Crystals that contain selenium: minimum direct gap, formation energy and effective hole mass

Here we look at 7 crystals that contain selenium. Their minimum direct gap, formation energy and effective hole mass were calculated with r2SCAN-L, using VASP, and are collected in the table.

| crystal | minimum direct gap (eV) | formation energy (eV/atom) | hole mass (mₑ) |
|---|---|---|---|
| AlAg2BSe4 (I-4) | 1.645 | -0.40 | 0.83 |
| AlAu2BSe4 (I-4) | 0.552 | -0.23 | 0.77 |
| GeSe2 (P4_12_12) | 1.610 | -0.22 | 0.70 |
| Na2AlBSe4 (I-4) | 3.121 | -0.87 | 0.56 |
| CsYSe2 (R-3m) | 2.739 | -1.94 | 0.52 |
| CsScSe2 (R-3m) | 2.209 | -1.75 | 0.45 |
| Zn4CdSe3S2 (I-4m2) | 1.521 | -0.82 | 0.33 |

Of the crystals in the table, Na2AlBSe4 has the largest minimum direct gap, 3.121 eV, and AlAu2BSe4 the smallest, 0.552 eV. Here the minimum direct gap and the formation energy tend to move in opposite directions. Not every pair follows this. Although AlAg2BSe4 has a larger minimum direct gap than Zn4CdSe3S2 (1.645 eV against 1.521 eV), its formation energy is higher (-0.40 eV/atom against -0.82 eV/atom).